# Band gap, ionisation energy and electron affinity of films that contain arsenic

We calculated the band gap, ionisation energy and electron affinity of 17 films that contain arsenic with HSE06@PBE. The calculations were run in GPAW 26.7.0. The results are in the table. The relaxation of the structures was done beforehand, with PBEsol.

```
crystal,crystal structure,film,band gap (eV),ionisation energy (eV),electron affinity (eV)
In2AsP(11-20),R3m,4.2 Å,2.236,5.6,3.3
LiInAsCl(11-20),R3m,8.4 Å,2.327,5.7,3.3
AlInAs2(11-20),R3m,4.2 Å,2.376,5.8,3.4
AlInAsP(11-20),P3m1,4.1 Å,2.596,6.0,3.4
Mg2AsI(11-20),R3m,8.8 Å,2.101,5.6,3.5
Al2AsP(11-20),P3m1,7.9 Å,2.456,6.1,3.6
Ga2AsN(010),Cm,16.0 Å,1.791,5.6,3.8
AlGaAsP(010),Pmc2_1,13.6 Å,1.698,5.6,3.9
Al4GaAs5(100),Imm2,8.0 Å,1.772,5.7,3.9
Al2GaAs2P(11-20),P3m1,7.9 Å,1.789,5.8,4.0
Al3SbAs2(11-20),P3m1,8.3 Å,1.461,5.4,4.0
MgSiAs2(110),I-42d,10.5 Å,1.573,5.6,4.0
Ga2AsP(100),P-4m2,9.8 Å,1.397,5.4,4.0
Al2SbAs(11-20),P3m1,6.3 Å,1.114,5.4,4.3
BAs(110),zinc blende,16.9 Å,1.034,5.4,4.4
Ga5AsP4(010),Cm,5.8 Å,0.997,5.7,4.7
Al3AsP2(010),Imm2,5.9 Å,0.822,5.8,5.0
```

The 4 crystals that contain indium have a mean electron affinity of 3.3 eV. For the rest, the mean is 4.1 eV. In most cases, a larger band gap goes with a smaller electron affinity. There may be exceptions. Compare Al2AsP(11-20) with In2AsP(11-20). The band gap is larger for Al2AsP(11-20) (2.456 eV) than for In2AsP(11-20) (2.236 eV). But the electron affinity of Al2AsP(11-20) (3.6 eV) is larger than that of In2AsP(11-20) (3.3 eV).